## Formation energy, volume per atom and density of states near the Fermi level computed for crystals of space group P6_3/mmc that contain zinc

For 10 crystals of space group P6_3/mmc that contain zinc, formation energy, volume per atom and density of states near the Fermi level were calculated with PBEsol using VASP 6.6.1 and are tabulated below.

```
crystal	formation energy (eV/atom)	volume per atom (Å³)	DOS within 0.2 eV of the Fermi level (states/eV per atom)
Zn2Bi	0.2668	20.940	0.5
Zn3Pt2	-0.2268	16.829	0.3
EuZnSb	-0.6379	24.300	1.1
ZnSn3	0.0901	23.763	0.5
LaZnPd2	-0.7203	19.696	0.4
ZrZn3	-0.3037	15.707	0.4
ZnAgN	0.4845	13.193	0.1
LiZn3	-0.1526	13.614	0.2
LaZnSi	-0.6682	21.745	0.8
Hf2ZnC	-0.5855	15.928	0.6
```

The highest density of states near the Fermi level belongs to EuZnSb, at 1.1 states/eV per atom. The lowest density of states near the Fermi level belongs to ZnAgN, at 0.1 states/eV per atom. Where the density of states near the Fermi level is higher, the volume per atom is mostly larger as well. Hf2ZnC is an exception: its density of states near the Fermi level is higher than that of LaZnPd2 (0.6 states/eV per atom against 0.4 states/eV per atom), yet its volume per atom is smaller (15.928 Å³ against 19.696 Å³).